### Calculated values for sheets that contain sulfur, electron affinity, mean nearest-neighbour distance and effective electron mass

For 7 sheets that contain sulfur we calculated the electron affinity, mean nearest-neighbour distance and effective electron mass with PBE+D3(BJ), using Quantum ESPRESSO 7.5. The results are collected in the table below.

```
crystal                 form  electron affinity (eV)  mean nearest-neighbour distance (Å)  electron mass (mₑ)
GaInS2              2 layers                    4.36                                2.442               0.210
SnS2            single layer                    5.19                                2.585               0.383
Bi2Te2S         single layer                    4.37                                2.971               0.096
Al2Cu2Bi2S3Cl8      2 layers                    4.91                                2.237               0.499
SnSeS               3 layers                    5.32                                2.644               0.361
In2SeS          single layer                    3.70                                2.597               0.215
BiSbTe2S            2 layers                    4.38                                2.963               0.088
```

The largest effective electron mass in the table belongs to Al2Cu2Bi2S3Cl8, and the smallest effective electron mass belongs to BiSbTe2S. The table shows an inverse tendency between effective electron mass and mean nearest-neighbour distance. A larger effective electron mass mostly comes with a smaller mean nearest-neighbour distance. When SnSeS and GaInS2 are compared, the tendency is reversed: SnSeS has the larger effective electron mass, 0.361 mₑ against 0.210 mₑ, yet its mean nearest-neighbour distance is larger, 2.644 Å against 2.442 Å.